Below are the substitution energy, distance to the site's neighbours and change in volume per atom of 12 point defects in crystals that contain nitrogen. Each value comes from a SevenNet-0 calculation carried out in SevenNet.

| crystal | crystal structure | defect | substitution energy (eV) | mean distance to neighbours (Å) | change in volume (%) |
|---|---|---|---|---|---|
| Al3GaInN5 | R3m | Zn-doped, cell of 40 atoms | -0.02 | 2.0116 | -1.41 |
| Zr6CN3 | R3 | O-doped, cell of 40 atoms | -1.55 | 2.3497 | -0.20 |
| ZrHf3C3N | R3m | P-doped, cell of 32 atoms | 0.51 | 2.4622 | 2.37 |
| YSc2InN4 | I-4m2 | Ge-doped, −0.75% biaxial strain in the (001) plane, cell of 40 atoms | 0.27 | 2.3663 | -0.35 |
| Si3N4 | I-43d | O-doped, cell of 28 atoms | -1.25 | 1.8348 | 0.34 |
| YSc2AlN4 | Pmmm | O-doped, cell of 32 atoms | -3.03 | 2.3056 | -0.01 |
| MgSnN2 | R3m | C-doped, cell of 28 atoms | 3.08 | 2.1978 | 0.79 |
| Li3N | P6/mmm | C-doped, cell of 32 atoms | 3.52 | 2.1349 | 3.07 |
| Sc2AlGaIn2N6 | Pmm2 | Cd-doped, cell of 24 atoms | 0.50 | 2.3750 | 0.50 |
| Ge5SnN8 | R-3m | C-doped, cell of 28 atoms | 1.91 | 2.0158 | 0.58 |
| Al4PN3 | Pm | O-doped, cell of 32 atoms | -1.85 | 1.9848 | 0.52 |
| ZrTiCN | R3m | O-doped, cell of 28 atoms | -1.98 | 2.3324 | 0.46 |

The largest distance to the site's neighbours belongs to P-doped ZrHf3C3N (2.4622 Å) and the smallest to O-doped Si3N4 (1.8348 Å). For these crystals, there is no evident connection between the substitution energy and the distance to the site's neighbours. If we separate the 3 crystals that contain zirconium from the rest, their mean distance to the site's neighbours is 2.3814 Å, compared with 2.1363 Å for the rest.

Here the defects carry no charge, and the energies refer to exchanging atoms with the pure elements.